This section treats 9 crystals that contain tungsten. The table gives their density of states near the Fermi level and Fermi velocity, each computed with LDA in PySCF 2.15.1. Before these calculations, we relax the crystal structures with PBEsol.

| crystal | structure | DOS within 0.2 eV of the Fermi level (states/eV per atom) | mean Fermi velocity (×10⁵ m/s) |
|---|---|---|---|
| WMo | Cmme | 0.53 | 7.537 |
| VWCN | P3m1 | 0.19 | 2.842 |
| CoW | Pmma | 0.83 | 4.001 |
| TaWAs2 | Pmm2 | 0.40 | 4.622 |
| WMoN2 | P-3m1 | 0.42 | 7.665 |
| HfWCN | P3m1 | 0.31 | 4.113 |
| WMo2 | CdI2 type | 0.54 | 7.797 |
| CoW | R-3m | 1.08 | 4.307 |
| CoW | CsCl type | 1.79 | 2.817 |

WMo2 shows the highest Fermi velocity in the table (7.797 ×10⁵ m/s), while CoW (CsCl type) shows the lowest (2.817 ×10⁵ m/s). In this table the density of states near the Fermi level and the Fermi velocity show no clear relation.